**Worked example: defect formation energy and outward shift of the neighbours of point defects in crystals that contain germanium**

This table gives calculated values of defect formation energy and outward shift of the neighbours for 17 point defects in crystals that contain germanium. The calculations were done with SevenNet-0+D3(BJ) in SevenNet 0.13.0.

| crystal | crystal structure | defect | defect formation energy (eV) | mean outward shift of neighbours (Å) |
|---|---|---|---|---|
| SiGe | Cm | Ge vacancy (site 3 of 4), −2% biaxial strain in the (11-20) plane, cell of 31 atoms | 1.06 | −0.33 |
| ZnGeAs2 | I-42d | Zn vacancy, cell of 31 atoms | 1.15 | −0.31 |
| GeO2 | P3_221 | Ge vacancy, cell of 26 atoms | 11.81 | −0.27 |
| SiGe3N4O2 | P1 | O vacancy (next to 2 Ge), cell of 29 atoms | 3.81 | −0.26 |
| GeS2 | Ibam | S vacancy, −2.4% biaxial strain in the (001) plane, cell of 35 atoms | 0.85 | −0.14 |
| SiGeO4 | Pc | Si-on-Ge antisite, cell of 24 atoms | −3.50 | −0.13 |
| La3AgGeS7 | P6_3 | La vacancy, cell of 23 atoms | 8.44 | −0.11 |
| TiGeO4 | I4_1/a | O vacancy, cell of 23 atoms | 3.61 | −0.08 |
| Si3Ge3N8 | C2 | N vacancy (site 3 of 4), cell of 27 atoms | 3.99 | −0.07 |
| ZnGeN2 | R-3m | Ge-on-Zn antisite, cell of 28 atoms | 2.38 | −0.04 |
| GeSnSe3S | P3m1 | Sn vacancy, cell of 23 atoms | 2.53 | −0.03 |
| MgGeN2 | P3m1 | N vacancy (next to 3 Ge and 1 Mg), +2% biaxial strain in the (0001) plane, cell of 35 atoms | 2.06 | −0.01 |
| HfGe2SnO8 | Cmm2 | O vacancy (site 2 of 4), cell of 23 atoms | 4.90 | 0.00 |
| Mg2TiGeO6 | R3 | Ti-on-Ge antisite, cell of 40 atoms | −4.19 | 0.04 |
| SiGeSn2O8 | Cmm2 | Sn vacancy (site 1 of 2), cell of 23 atoms | 10.95 | 0.05 |
| Si3GeO8 | Cmmm | Ge-on-Si antisite (site 1 of 2), cell of 48 atoms | 3.26 | 0.07 |
| K2GeF6 | P-3m1 | F vacancy, cell of 26 atoms | 4.32 | 0.13 |

The largest outward shift of the neighbours in this table is that of the F vacancy in K2GeF6, 0.13 Å, while the smallest is that of the Ge vacancy in SiGe, −0.33 Å. Sorting the table by outward shift of the neighbours does not put the defect formation energy into any recognisable order. Each defect is neutral, and its energy is given for atoms exchanged with the pure elements.